Calculated values of the minimum direct gap and electron affinity for 9 films that contain oxygen are summarized below. The calculations used r2SCAN+D3(BJ)-ATM as implemented in the unnamed code. The geometries were taken from a preceding relaxation with r2SCAN.

| crystal | crystal structure | film | minimum direct gap (eV) | electron affinity (eV) |
|---|---|---|---|---|
| LiNbO2(11-20) | P6_3/mmc | 5.7 Å | 0.204 | 2.6 |
| ScIn2Cu3O6(010) | C2/m | 14.8 Å | 0.842 | 3.4 |
| AlInCu2O4(10-10) | P-3m1 | 10.6 Å | 1.134 | 4.2 |
| MgZn4O5(110) | I4/mmm | 6.4 Å | 2.305 | 3.4 |
| LaYO3(10-10) | R32 | 5.2 Å | 2.707 | 1.5 |
| TiO2(11-20) | P6_222 | 9.5 Å | 3.400 | 4.2 |
| LiNbO3(001) | C2/c | 4.9 Å | 3.538 | 3.1 |
| KNa2AsO4(100) | I-42m | 11.5 Å | 3.963 | 2.6 |
| ZrHf3O8(100) | Cmmm | 6.8 Å | 4.561 | 3.2 |

No systematic connection between the electron affinity and the minimum direct gap is apparent in these results.